## Calculated effective electron mass and minimum direct gap for crystals of space group Imm2

For 8 crystals of space group Imm2, the effective electron mass and minimum direct gap were calculated with r2SCAN, using the unnamed code, and the results are collected in the following table. The crystal structures had been relaxed with PBE before these calculations. The mean atomic mass is not a result of the calculations. It follows directly from the chemical formula.

| crystal | mean atomic mass (u) | electron mass (mₑ) | minimum direct gap (eV) |
|---|---|---|---|
| Hf3Si3N8 | 52.27 | 0.501 | 1.76 |
| Zr3Sn3N8 | 52.99 | 0.229 | 1.29 |
| Zr3Hf3N8 | 65.80 | 0.297 | 1.28 |
| ZnCd4Te5 | 115.30 | 0.089 | 1.13 |
| Ga3As2P | 65.00 | 0.062 | 1.06 |
| Zn3CdHgSe5 | 90.40 | 0.082 | 0.84 |
| Al2Ga3SbAs4 | 68.46 | 0.068 | 0.80 |
| Cd2HgTe2Se | 126.60 | 0.039 | 0.36 |

In general, a larger effective electron mass goes together with a larger minimum direct gap. Not every pair follows this pattern. For Zr3Hf3N8 the effective electron mass is 0.297 mₑ and for Zr3Sn3N8 it is 0.229 mₑ, so Zr3Hf3N8 has the larger effective electron mass, yet the minimum direct gap of Zr3Hf3N8, 1.28 eV, is smaller than the 1.29 eV of Zr3Sn3N8.

Separating the 3 crystals that contain nitrogen from the others gives mean minimum direct gaps of 1.44 eV and 0.84 eV, respectively. Of the crystals listed, Hf3Si3N8 has the largest minimum direct gap, 1.76 eV, and Cd2HgTe2Se the smallest, 0.36 eV.